### Crystals of space group I-42m and their density and lattice parameter a

I ran vdW-DF-cx calculations in SIESTA 5.4.2 for 9 crystals of space group I-42m. The table gives their density and lattice parameter a. The mean atomic mass is simply taken from the composition.

```
crystal     density (g/cm³)  mean atomic mass (u)   a (Å)
K3TaO8                3.880                    36  6.8357
TiZnCu2S4             4.081                    46  5.3600
Rb3TaO8               4.656                    47  7.1041
Cs3TaO8               5.238                    59  7.3928
Si5Sn3                5.036                    62  7.4181
ZnAg2SnS4             4.756                    66  5.4995
Ga2CdSiAs4            5.004                    72  5.8339
ZrZnCu2Se4            5.321                    75  5.7776
In2CdSiAs4            5.211                    84  6.0465
```

Si5Sn3 has the largest lattice parameter a in the table, at 7.4181 Å. TiZnCu2S4 has the smallest, at 5.3600 Å. Knowing the density of a crystal here tells you little about its lattice parameter a. With 5.036 g/cm³ and 5.004 g/cm³, Si5Sn3 and Ga2CdSiAs4 are close in density. In lattice parameter a they are not, at 7.4181 Å against 5.8339 Å.